### Crystals of three elements: effective electron mass and density

The table lists the effective electron mass and density of 8 crystals of three elements. All values were calculated with r2SCAN+D3(BJ)-ATM+SOC in the unnamed plane-wave code.

```
crystal         structure  electron mass (mₑ)  density (g/cm³)
KLiO               I4/mmm                 0.5            1.776
KAgO               I4/mmm                 0.6            4.188
PtSn3S8             P-3m1                 1.3            5.055
PtSnS4               P2/m                 0.6            5.791
LaAlO3   cubic perovskite                 0.5            6.582
Pt3SnS8             P-3m1                 0.5            6.592
NaTaO3   cubic perovskite                 0.4            6.855
W3MoS8              P-6m2                 0.7            6.881
```

Of all crystals listed, W3MoS8 has the highest density (6.881 g/cm³). KLiO has the lowest density (1.776 g/cm³). The data give no sign of a systematic connection between effective electron mass and density.